The table lists 11 crystals that contain ruthenium together with their volume per atom, Debye temperature and density. All values were calculated with PET-OMat-S in UPET.

\begin{tabular}{lrrrr}
\hline
crystal & structure & volume per atom (Å³) & elastic Debye temperature (K) & density (g/cm³) \\
\hline
CoRu & P4/mmm & 12.17 & 506.2 & 10.920 \\
CoRuSi2 & P2\_1 & 12.13 & 517.0 & 7.397 \\
TiNbAl3PtRu4 & Amm2 & 14.57 & 435.6 & 9.360 \\
Nb3Al7Ru2 & Fmmm & 15.81 & 342.8 & 5.863 \\
CoCuRu & Imm2 & 12.13 & 414.3 & 10.197 \\
IrRu5WMo & Amm2 & 14.34 & 429.3 & 14.151 \\
Hf3Ru3BiP2 & P-6 & 16.88 & 296.5 & 12.130 \\
CoPdRuSi6 & P3m1 & 14.71 & 374.1 & 5.455 \\
Co3Ni2IrRu2 & Pmmm & 12.11 & 451.3 & 11.804 \\
Al4Co2RhRu & I4/mmm & 12.59 & 567.4 & 7.083 \\
Co3Ni3Ru & R3m & 11.40 & 485.8 & 9.448 \\
\hline
\end{tabular}

Al4Co2RhRu has the highest Debye temperature in the table, 567.4 K. At the other end, Hf3Ru3BiP2 has the lowest Debye temperature, 296.5 K. Compare the columns for volume per atom and Debye temperature. Where the volume per atom is larger, the Debye temperature is mostly lower. Al4Co2RhRu and Co3Ni2IrRu2 go against this tendency. Al4Co2RhRu has the larger volume per atom of the two (12.59 Å³ and 12.11 Å³), but its Debye temperature of 567.4 K is higher than that of Co3Ni2IrRu2, which is 451.3 K. The same kind of exception appears for CoRuSi2 and Co3Ni3Ru. Although CoRuSi2 has the larger volume per atom of the two (12.13 Å³ against 11.40 Å³), its Debye temperature of 517.0 K is higher than that of Co3Ni3Ru, which is 485.8 K. Of the crystals in the table, 7 contain cobalt. These have a mean Debye temperature of 473.7 K. The other crystals have a mean of 376.1 K.